# Calculated minimum direct gaps of crystals that contain zirconium

This table collects calculated minimum direct gaps for 8 crystals that contain zirconium, obtained with r2SCAN+rVV10 in VASP 6.6.1. The crystal structures were relaxed beforehand with a different method, PBEsol. Unlike the other columns, the mean atomic mass comes directly from the formula, not from the calculations.

| crystal | minimum direct gap (eV) | mean atomic mass (u) |
|---|---|---|
| ZrHfO4 (P2_1/m) | 4.92 | 56 |
| ZrHfO4 (Pmmn) | 4.78 | 56 |
| ZrO2 (Pca2_1) | 4.52 | 41 |
| ZrTiPb2O6 (R3m) | 3.14 | 65 |
| Ba3ZrTi2O9 (P-3m1) | 2.74 | 50 |
| ZrSi2N4 (R3m) | 2.59 | 29 |
| Zr2SiSnO8 (Pmmm) | 2.23 | 38 |
| SrSc2ZrO6 (P4/mmm) | 1.74 | 36 |

The minimum direct gap ranges from 1.74 eV for SrSc2ZrO6 to 4.92 eV for ZrHfO4 (P2_1/m). In this table, minimum direct gap and mean atomic mass tend to rise together. The tendency does not hold for ZrHfO4 (P2_1/m) and ZrTiPb2O6. With 4.92 eV against 3.14 eV, ZrHfO4 (P2_1/m) leads in minimum direct gap, while its mean atomic mass of 56 u is lower than the 65 u of ZrTiPb2O6.